### Table of change in volume per atom and gap between filled and empty levels for nitrogen-doped crystals that contain oxygen

Using GPAW 26.7.0 and PBEsol, we obtained the change in volume per atom and gap between filled and empty levels of 11 nitrogen-doped crystals that contain oxygen, listed in the table that follows.

| crystal | crystal structure | defect | change in volume (%) | gap between filled and empty levels (eV) |
|---|---|---|---|---|
| Pt2GeCO2 | Pc | N-doped, cell of 24 atoms | 0.536 | 0.000 |
| Zn4SiGeO8 | P3m1 | N-doped, cell of 28 atoms | -0.230 | 0.000 |
| MgZn4O5 | Cm | N-doped, cell of 30 atoms | -0.066 | 0.000 |
| Cu2O | Pn-3m | N-doped, cell of 24 atoms | -0.502 | 0.000 |
| ZrO2 | P4_2/nmc | N-doped, cell of 24 atoms | 0.667 | 0.175 |
| La2O3 | P6/mmm | N-doped, +2% biaxial strain in the (0001) plane, cell of 30 atoms | 0.419 | 0.318 |
| Ge3SnO8 | Cmmm | N-doped, cell of 24 atoms | 0.891 | 0.566 |
| Si3GeO8 | C2/m | N-doped, cell of 36 atoms | 0.565 | 0.612 |
| GeSn3O8 | Immm | N-doped, cell of 24 atoms | 0.857 | 0.622 |
| TiGe3O8 | Cmmm | N-doped, cell of 24 atoms | 0.825 | 0.713 |
| HfSnO4 | Cmmm | N-doped, cell of 24 atoms | 1.089 | 0.801 |

N-doped HfSnO4 has the largest change in volume per atom in the table, at 1.089 %, and N-doped Cu2O has the smallest change in volume per atom, at -0.502 %. As a rule, though not a strict one, the change in volume per atom increases along with the gap between filled and empty levels. N-doped TiGe3O8 and N-doped Ge3SnO8 run against this pattern. N-doped TiGe3O8 has the larger gap between filled and empty levels (0.713 eV vs. 0.566 eV), and still its change in volume per atom, 0.825 %, is smaller than the 0.891 % found for N-doped Ge3SnO8. Of the crystals listed, 3 contain tin. Their change in volume per atom averages 0.946 %, against 0.277 % for the remaining ones.